The following table gives the density of states near the Fermi level, distance to the site's neighbours and change in volume per atom of 8 point defects in crystals that contain silver. Every value in it was calculated with LDA in the unnamed code.

```
crystal     crystal structure                                                                defect  DOS within 0.4 eV of the Fermi level (states/eV per atom)  mean distance to neighbours (Å)  change in volume (%)
CsAg4Se3               P4/mmm                                             N-doped, cell of 32 atoms                                                      0.445                           2.1122                 −1.29
Ni4AgAuSn4                 Pm                                                              12.5% As                                                      0.381                           2.3719                 −1.62
Cu2AgSn                P2_1/m                                                              12.5% Fe                                                      0.412                           2.7012                 −0.49
LiAg7                   Fm-3m                                            Cu-doped, cell of 32 atoms                                                      0.285                           2.7650                 −1.12
Al5Ag                    P2/m                                             B-doped, cell of 36 atoms                                                      0.348                           2.7849                 −0.71
Cd2AgAu               Heusler                                                                25% Zn                                                      0.243                           2.8142                 −0.42
Cu3Ag3Sn2                Pmm2  Cd-doped, −0.75% biaxial strain in the (100) plane, cell of 32 atoms                                                      0.259                           2.8304                  0.36
Ti2Ag                  I4/mmm                                            In-doped, cell of 27 atoms                                                      0.830                           2.8862                  0.87
```

On the whole, crystals with a larger distance to the site's neighbours also have a larger change in volume per atom, though the rule is not strict. I would point to Ni4AgAuSn4 with 12.5% As and N-doped CsAg4Se3 as a case that goes against this. Although Ni4AgAuSn4 with 12.5% As has the larger distance to the site's neighbours (2.3719 Å, compared with 2.1122 Å), its change in volume per atom (−1.62 %) is smaller than that of N-doped CsAg4Se3 (−1.29 %). I find the largest distance to the site's neighbours for In-doped Ti2Ag, at 2.8862 Å, and the smallest for N-doped CsAg4Se3, at 2.1122 Å.